**Films that contain sodium and their surface energy and mean nearest-neighbour distance**

Listed here are 12 films that contain sodium with their surface energy and mean nearest-neighbour distance. All values were calculated with PET-MAD-S 1.6 in UPET.

```json
[
  {"crystal": "Na2SO4(010)", "crystal structure": "Fddd", "film": "4.9 Å", "surface energy (J/m²)": 0.354, "mean nearest-neighbour distance (Å)": 1.73},
  {"crystal": "NaLiAsPN4(100)", "crystal structure": "I-4", "film": "12.4 Å", "surface energy (J/m²)": 1.886, "mean nearest-neighbour distance (Å)": 1.79},
  {"crystal": "NaTlGeF6(110)", "crystal structure": "F-43m", "film": "8.8 Å", "surface energy (J/m²)": 0.297, "mean nearest-neighbour distance (Å)": 1.95},
  {"crystal": "NaCo2AgO4(010)", "crystal structure": "C2/m", "film": "5.7 Å", "surface energy (J/m²)": 1.747, "mean nearest-neighbour distance (Å)": 1.97},
  {"crystal": "ThNa2F6(10-10)", "crystal structure": "P-62m", "film": "15.6 Å", "surface energy (J/m²)": 0.367, "mean nearest-neighbour distance (Å)": 2.25},
  {"crystal": "RbNaF2(110)", "crystal structure": "P4/mmm", "film": "7.9 Å", "surface energy (J/m²)": 0.044, "mean nearest-neighbour distance (Å)": 2.44},
  {"crystal": "Na2MgCl4(100)", "crystal structure": "Pbam", "film": "13.7 Å", "surface energy (J/m²)": 0.380, "mean nearest-neighbour distance (Å)": 2.56},
  {"crystal": "NaGaSe2(101)", "crystal structure": "I4/mcm", "film": "4.9 Å", "surface energy (J/m²)": 0.217, "mean nearest-neighbour distance (Å)": 2.56},
  {"crystal": "NaBiSeS(11-20)", "crystal structure": "R3m", "film": "8.2 Å", "surface energy (J/m²)": 0.400, "mean nearest-neighbour distance (Å)": 2.66},
  {"crystal": "Na2Bi2TeS3(010)", "crystal structure": "Cm", "film": "10.4 Å", "surface energy (J/m²)": 0.501, "mean nearest-neighbour distance (Å)": 2.69},
  {"crystal": "Na2HgSn(110)", "crystal structure": "F-43m", "film": "7.6 Å", "surface energy (J/m²)": 0.395, "mean nearest-neighbour distance (Å)": 3.02},
  {"crystal": "NaBi(110)", "crystal structure": "P4/mmm", "film": "19.2 Å", "surface energy (J/m²)": 0.245, "mean nearest-neighbour distance (Å)": 3.29}
]
```

For mean nearest-neighbour distance, the extremes are NaBi(110) with 3.29 Å and Na2SO4(010) with 1.73 Å. The mean nearest-neighbour distance and the surface energy show no clear relation in this table. Although the mean nearest-neighbour distance of NaTlGeF6(110) (1.95 Å) is close to that of NaCo2AgO4(010) (1.97 Å), their surface energy differs clearly, at 0.297 J/m² and 1.747 J/m².